The table lists the change in volume per atom, distance to the site's neighbours and density of states near the Fermi level of 12 point defects in crystals that contain titanium, calculated with r2SCAN in VASP 6.6.1.

```json
[
  {"crystal": "ZrTiN2", "crystal structure": "Cmmm", "defect": "12.5% Sn", "change in volume (%)": 1.928, "mean distance to neighbours (Å)": 2.20, "DOS within 0.4 eV of the Fermi level (states/eV per atom)": 0.383},
  {"crystal": "HfTiVN3", "crystal structure": "P-3m1", "defect": "16.7% Zr", "change in volume (%)": 1.558, "mean distance to neighbours (Å)": 2.22, "DOS within 0.4 eV of the Fermi level (states/eV per atom)": 0.511},
  {"crystal": "TiNbN2", "crystal structure": "I4_1/amd", "defect": "25% Ta", "change in volume (%)": -0.009, "mean distance to neighbours (Å)": 2.16, "DOS within 0.4 eV of the Fermi level (states/eV per atom)": 0.454},
  {"crystal": "TiWSi2", "crystal structure": "P-6m2", "defect": "5.56% Ga", "change in volume (%)": 0.200, "mean distance to neighbours (Å)": 2.79, "DOS within 0.4 eV of the Fermi level (states/eV per atom)": 0.468},
  {"crystal": "HfTi3Si4", "crystal structure": "Pm", "defect": "12.5% Al", "change in volume (%)": 1.573, "mean distance to neighbours (Å)": 2.66, "DOS within 0.4 eV of the Fermi level (states/eV per atom)": 0.415},
  {"crystal": "Ti3AlC", "crystal structure": "Pm-3m", "defect": "25% Pb", "change in volume (%)": 1.662, "mean distance to neighbours (Å)": 3.00, "DOS within 0.4 eV of the Fermi level (states/eV per atom)": 0.757},
  {"crystal": "Ti2MoSi2", "crystal structure": "P4/mbm", "defect": "Cr-doped, cell of 30 atoms", "change in volume (%)": -0.778, "mean distance to neighbours (Å)": 2.51, "DOS within 0.4 eV of the Fermi level (states/eV per atom)": 0.473},
  {"crystal": "Ti4Nb3Al9", "crystal structure": "P4/mmm", "defect": "Mg-doped, cell of 32 atoms", "change in volume (%)": 0.722, "mean distance to neighbours (Å)": 2.86, "DOS within 0.4 eV of the Fermi level (states/eV per atom)": 0.538},
  {"crystal": "HfTi3N2", "crystal structure": "Pmn2_1", "defect": "25% C", "change in volume (%)": 1.541, "mean distance to neighbours (Å)": 2.15, "DOS within 0.4 eV of the Fermi level (states/eV per atom)": 0.493},
  {"crystal": "Ti3TaSi4", "crystal structure": "Pmmm", "defect": "6.25% Sn", "change in volume (%)": 2.390, "mean distance to neighbours (Å)": 2.89, "DOS within 0.4 eV of the Fermi level (states/eV per atom)": 0.551},
  {"crystal": "Ti4WC5", "crystal structure": "R-3m", "defect": "5% S", "change in volume (%)": 2.135, "mean distance to neighbours (Å)": 2.32, "DOS within 0.4 eV of the Fermi level (states/eV per atom)": 0.273},
  {"crystal": "TiMoN2", "crystal structure": "P-6m2", "defect": "25% Sn", "change in volume (%)": 3.603, "mean distance to neighbours (Å)": 2.08, "DOS within 0.4 eV of the Fermi level (states/eV per atom)": 0.448}
]
```

The change in volume per atom ranges from -0.778 % for Cr-doped Ti2MoSi2 to 3.603 % for TiMoN2 with 25% Sn. Comparing change in volume per atom with density of states near the Fermi level across the table reveals no clear trend.